# Calculated minimum optical phonon frequency, elastic constant C13 and Poisson's ratio of crystals that contain sulfur

The following table gives the calculated minimum optical phonon frequency, elastic constant C13 and Poisson's ratio for each of 11 crystals that contain sulfur. All values were obtained with PBE in the unnamed code.

| crystal | min. optical phonon at Γ (cm⁻¹) | C13 (GPa) | Poisson's ratio |
|---|---|---|---|
| CuHgTeS (P-4m2) | 16 | 47.21 | 0.4013 |
| Ca2CdHgS4 (P3m1) | 18 | 32.71 | 0.4030 |
| Zn3Cd3Se5S (P3m1) | 24 | 32.82 | 0.3305 |
| Zn2Cd4TeS5 (P3m1) | 25 | 34.45 | 0.3353 |
| Mg2Cd4TeS5 (P3m1) | 26 | 32.64 | 0.3462 |
| ZnCd5SeS5 (P3m1) | 26 | 36.79 | 0.3482 |
| MgZn2Cd2S5 (R3m) | 35 | 38.26 | 0.3327 |
| NaLaSO (P4/nmm) | 44 | 32.94 | 0.3062 |
| Zn3TeS2 (P3m1) | 46 | 32.10 | 0.2884 |
| Hf4SeS7 (R3m) | 48 | 18.90 | 0.2212 |
| LiIn2CuS4 (I-4) | 76 | 41.21 | 0.3126 |

Among these crystals, Ca2CdHgS4 has the highest Poisson's ratio and Hf4SeS7 the lowest. In most cases, the crystals whose Poisson's ratio is higher are those whose minimum optical phonon frequency is lower.

Consider, as a counterexample, Mg2Cd4TeS5 and Zn3Cd3Se5S. The Poisson's ratio is 0.3462 for Mg2Cd4TeS5 and 0.3305 for Zn3Cd3Se5S, whereas the minimum optical phonon frequency is 26 cm⁻¹ and 24 cm⁻¹, so the minimum optical phonon frequency of Mg2Cd4TeS5 is higher despite its higher Poisson's ratio. A second exception is found in LiIn2CuS4 and Zn3TeS2: LiIn2CuS4 has the higher Poisson's ratio (0.3126 against 0.2884), yet its minimum optical phonon frequency of 76 cm⁻¹ is higher than that of Zn3TeS2, which is 46 cm⁻¹. If we separate the 6 crystals that contain cadmium from the rest, we find a mean Poisson's ratio of 0.3493 for them and of 0.3059 for the others.